# Computed mean nearest-neighbour distance, density and net spin moment per atom for crystals of space group P4/mmm that contain cadmium

This memo reports the mean nearest-neighbour distance, density and net spin moment per atom of 7 crystals of space group P4/mmm that contain cadmium. All values were calculated with PBEsol using VASP 6.6.1. These results do not indicate whether each crystal can actually be made, and some of the crystals exist only on paper.

| crystal | mean nearest-neighbour distance (Å) | density (g/cm³) | net moment per atom (μB) |
|---|---|---|---|
| VCdSeO2 | 2.172 | 6.23 | 0.148 |
| MnCd2 | 2.747 | 7.34 | 1.136 |
| CdCoO2 | 2.226 | 7.44 | 0.750 |
| Ba2MnCdO4 | 2.219 | 6.16 | 0.000 |
| Mn5CdS | 2.390 | 7.60 | 0.000 |
| Mg2CdFeO4 | 2.114 | 5.01 | 0.385 |
| MnCd3 | 2.928 | 8.83 | 0.000 |

The highest density in the table belongs to MnCd3 (8.83 g/cm³). The lowest belongs to Mg2CdFeO4 (5.01 g/cm³). As a rule, though not without exceptions, the crystals with the higher density are also those with the larger mean nearest-neighbour distance. The tendency is not followed by VCdSeO2 and Ba2MnCdO4. Here VCdSeO2 has the higher density, 6.23 g/cm³ compared with 6.16 g/cm³, while its mean nearest-neighbour distance of 2.172 Å is smaller than the value of 2.219 Å for Ba2MnCdO4. Averaged over the 4 crystals that contain oxygen, the density is 6.21 g/cm³. For the others, the average is 7.92 g/cm³.